How films that contain oxygen compare in band gap and ionisation energy

None of the numbers below were measured. The band gap and ionisation energy of these 12 films that contain oxygen were calculated with HSE06 in VASP. The crystal structures were relaxed beforehand with PBE, a different method from the one used for these values.

| crystal | crystal structure | film | band gap (eV) | ionisation energy (eV) |
|---|---|---|---|---|
| SrCeO3(11-20) | P3m1 | 5.8 Å | 3.613 | 5.10 |
| ZrO2(100) | P4_2/nmc | 9.1 Å | 4.305 | 6.02 |
| Pb2ClOF(110) | Cmme | 10.6 Å | 3.749 | 6.35 |
| MgO(001) | rock salt | 8.5 Å | 4.896 | 6.37 |
| CdO(110) | zinc blende | 9.1 Å | 1.611 | 6.56 |
| AlInCdO4(11-20) | R3m | 6.7 Å | 2.620 | 7.05 |
| Ge2N2O(110) | Imm2 | 5.9 Å | 2.642 | 7.31 |
| ZrTiO4(100) | I-4m2 | 3.9 Å | 5.261 | 8.27 |
| HfTiO4(100) | I-4m2 | 3.9 Å | 5.327 | 8.32 |
| TiO2(100) | C2/m | 11.8 Å | 4.380 | 8.56 |
| SnO2(100) | rutile | 9.7 Å | 2.878 | 9.21 |
| GeO2(0001) | P3_221 | 7.7 Å | 4.224 | 9.55 |

No crystal in the table exceeds the ionisation energy of GeO2(0001), at 9.55 eV, and none falls below that of SrCeO3(11-20), at 5.10 eV. Whatever the ionisation energy, the band gap seems to go its own way in this table. Averaged over the 3 crystals that contain titanium, the ionisation energy is 8.38 eV. Averaged over all the others, it is 7.06 eV.